## Calculated density, volume per atom and formation energy for crystals that contain oxygen

The table below covers 15 crystals that contain oxygen. The density, volume per atom and formation energy in it were calculated with MACE-MPA-0+D3(BJ), using MACE. The mean atomic mass column is just worked out from the formula of each crystal.

| crystal | structure | mean atomic mass (u) | density (g/cm³) | volume per atom (Å³) | formation energy (eV/atom) |
|---|---|---|---|---|---|
| K2HgO2 | I4/mmm | 62 | 4.76 | 21.7 | −1.253 |
| TiO2 | P4_2/nmc | 27 | 4.43 | 10.0 | −3.103 |
| GaBiO3 | cubic perovskite | 65 | 9.31 | 11.7 | −1.607 |
| NbCuO3 | R3c | 41 | 5.96 | 11.4 | −1.938 |
| CaTiO3 | cubic perovskite | 27 | 3.91 | 11.5 | −3.317 |
| MgSiO3 | Pnma | 20 | 4.03 | 8.3 | −2.877 |
| In2Ge2O7 | C2/m | 44 | 5.55 | 13.2 | −1.850 |
| MgSn3O4 | I4mm | 56 | 5.25 | 17.6 | −1.710 |
| SiO2 | P6_422 | 20 | 2.41 | 13.8 | −2.989 |
| Zn2AlGa2InO8 | Cm | 39 | 5.76 | 11.1 | −2.077 |
| Ga2O3 | Cmcm | 37 | 6.65 | 9.4 | −1.852 |
| LaLuSi2O7 | C2 | 44 | 5.44 | 13.4 | −3.474 |
| KTaO3 | R3m | 54 | 6.91 | 12.9 | −2.889 |
| BaSrHf2O6 | I-42m | 68 | 7.94 | 14.2 | −3.625 |
| SrHfO3 | cubic perovskite | 63 | 7.46 | 14.0 | −3.613 |

For density, the two ends are GaBiO3 at 9.31 g/cm³ and SiO2 at 2.41 g/cm³. There's a tendency here. Where the mean atomic mass is higher, the density is usually higher as well. Not every crystal fits, though. K2HgO2 has a mean atomic mass of 62 u against 37 u for Ga2O3, but its density, at 4.76 g/cm³, is lower than the 6.65 g/cm³ of Ga2O3. So K2HgO2 has heavier atoms than Ga2O3 and is still less dense. Density is the mean atomic mass divided by the volume per atom, and the volume per atom of K2HgO2, 21.7 Å³, is well above the 9.4 Å³ of Ga2O3. That explains it. The 3 crystals that contain silicon have a mean density of 3.96 g/cm³, and the rest have one of 6.16 g/cm³.